Calculated mean nearest-neighbour distance, work function and net spin moment per atom of sheets that contain iron

The following table holds calculated mean nearest-neighbour distance, work function and net spin moment per atom for 7 sheets that contain iron. The unnamed code was used with PBE for all of them.

| crystal | mean nearest-neighbour distance (Å) | work function (eV) | net moment per atom (μB) |
|---|---|---|---|
| FeCl2 | 2.47 | 5.5 | 1.33 |
| FeAsTe3 | 2.56 | 4.7 | 0.15 |
| InFe3Cl4O4 | 2.13 | 6.4 | 1.14 |
| FeSbSe4 | 2.50 | 5.0 | 0.27 |
| FeBr2 | 2.62 | 5.2 | 1.33 |
| CdFeBr4 | 2.68 | 5.3 | 0.67 |
| Cr2InFeBr4O4 | 2.20 | 5.7 | 0.89 |

As a rule, a larger mean nearest-neighbour distance goes with a smaller work function in this table. Not every pair follows the trend. For CdFeBr4, the mean nearest-neighbour distance is 2.68 Å and the work function is 5.3 eV. For FeAsTe3, they are 2.56 Å and 4.7 eV. So CdFeBr4 has the larger mean nearest-neighbour distance but the larger work function. InFe3Cl4O4 has the largest work function, with 6.4 eV. FeAsTe3 has the smallest, with 4.7 eV.